For 19 crystals that contain scandium, the mean nearest-neighbour distance and density were calculated in UPET 0.3.1 at the PET-MAD-S 1.6 level and are listed below. The column for mean atomic mass follows from each formula and is not an output of the calculations.

| crystal | structure | mean nearest-neighbour distance (Å) | mean atomic mass (u) | density (g/cm³) |
|---|---|---|---|---|
| Sc2GaInN4 | P4mm | 2.1532 | 41.31 | 6.120 |
| Sc2GaInN4 | P2/m | 2.2169 | 41.31 | 6.160 |
| Sc7InN8 | C2/m | 2.2334 | 33.85 | 4.907 |
| YSc2In3N6 | Cm | 2.2876 | 50.61 | 6.723 |
| Sc2InN3 | P3m1 | 2.1135 | 41.13 | 4.593 |
| NaSc2AgTeSe3 | Pmmm | 2.8235 | 73.16 | 5.314 |
| ScAlGa2P4 | I2_12_12_1 | 2.3991 | 41.91 | 3.189 |
| ScAuSi | P-6m2 | 2.6107 | 90.00 | 8.434 |
| Sc3AlO6 | R3 | 1.9766 | 25.78 | 3.960 |
| ScAlGa4N6 | Cm | 1.9368 | 36.24 | 5.146 |
| YScAs2 | P4/mmm | 2.8304 | 70.93 | 5.174 |
| ScCd2 | cubic Laves | 3.0170 | 89.93 | 6.821 |
| ScAl4Ga3N8 | Pm | 1.9109 | 29.63 | 4.373 |
| ScAlN2 | P-6m2 | 2.0351 | 24.99 | 3.545 |
| YSc4N5 | C2/m | 2.2205 | 33.88 | 4.700 |
| Y3ScAl4In4N12 | P3m1 | 2.2012 | 43.62 | 6.293 |
| Sc2GeTe2Se2 | I-4m2 | 2.7933 | 82.24 | 5.103 |
| ScAl2InN4 | Imma | 2.1096 | 33.72 | 5.575 |
| ScSn2 | cubic Laves | 3.1676 | 94.13 | 6.169 |

At the top of the density range sits ScAuSi with 8.434 g/cm³. At the bottom is ScAlGa2P4 with 3.189 g/cm³. Where density is higher, mean atomic mass is usually higher too.

One exception: ScAl2InN4 has the higher density (5.575 g/cm³ against 3.189 g/cm³ for ScAlGa2P4), yet its mean atomic mass (33.72 u) is lower than that of ScAlGa2P4 (41.91 u). Although the atoms of ScAlGa2P4 are heavier than those of ScAl2InN4, its volume per atom of 21.8 Å³, against 10.0 Å³, makes it the less dense of the two. The same break in the pattern appears for Sc2GaInN4 (P2/m) and Sc2GeTe2Se2. Sc2GaInN4 (P2/m)'s density is higher, at 6.160 g/cm³ against 5.103 g/cm³, whereas Sc2GaInN4 (P2/m)'s mean atomic mass is lower, at 41.31 u against 82.24 u. The lower density of Sc2GeTe2Se2 despite its heavier atoms comes from the space they occupy, 26.8 Å³ per atom against 11.1 Å³ for Sc2GaInN4 (P2/m). Sc2GaInN4 (P2/m) and ScSn2 have nearly the same density (6.160 g/cm³ and 6.169 g/cm³) but clearly different mean atomic masses (41.31 u and 94.13 u). Averaged over the 7 crystals that contain aluminium, the density is 4.583 g/cm³, against 5.851 g/cm³ for the rest. Whether every crystal listed here can actually be made is not something these calculations establish. Some of them exist only on paper.